Results for crystals of four elements: longitudinal speed of sound, Poisson's ratio, Young's modulus and transverse speed of sound

The table lists the longitudinal speed of sound, Poisson's ratio, Young's modulus and transverse speed of sound of 8 crystals of four elements, all calculated with MACE-MPA-0 in MACE.

| crystal | structure | longitudinal speed of sound (km/s) | Poisson's ratio | Young's modulus (GPa) | transverse speed of sound (km/s) |
|---|---|---|---|---|---|
| TaNb3VN5 | Cm | 7.83 | 0.3187 | 392.49 | 4.04 |
| Hf2Ti2NbN5 | Imm2 | 6.65 | 0.3050 | 306.98 | 3.52 |
| KLaHf2O6 | Pmm2 | 5.79 | 0.2703 | 199.09 | 3.25 |
| NiCuPtMo9 | P4mm | 5.48 | 0.3913 | 163.29 | 2.31 |
| Sc2GaAsN4 | Pm | 5.21 | 0.3217 | 83.66 | 2.67 |
| AlGa4Sb3As2 | Imm2 | 4.17 | 0.2747 | 69.08 | 2.32 |
| K2Si2Pb2O7 | P-3 | 3.79 | 0.2801 | 54.39 | 2.09 |
| Li2ScInS4 | P222_1 | 4.53 | 0.3138 | 39.09 | 2.36 |

The Young's modulus and the longitudinal speed of sound tend to move together. Where the Young's modulus is higher, the longitudinal speed of sound is mostly higher too. Compare AlGa4Sb3As2 and Li2ScInS4: the Young's modulus is 69.08 GPa for AlGa4Sb3As2 and 39.09 GPa for Li2ScInS4, while the longitudinal speed of sound is 4.17 km/s and 4.53 km/s. Against the tendency, the longitudinal speed of sound of AlGa4Sb3As2 is lower. Of all entries, TaNb3VN5 has the highest Young's modulus, 392.49 GPa, and Li2ScInS4 the lowest, 39.09 GPa. Among the 3 crystals that contain nitrogen, the Young's modulus averages 261.04 GPa. Outside this group the average is 104.99 GPa.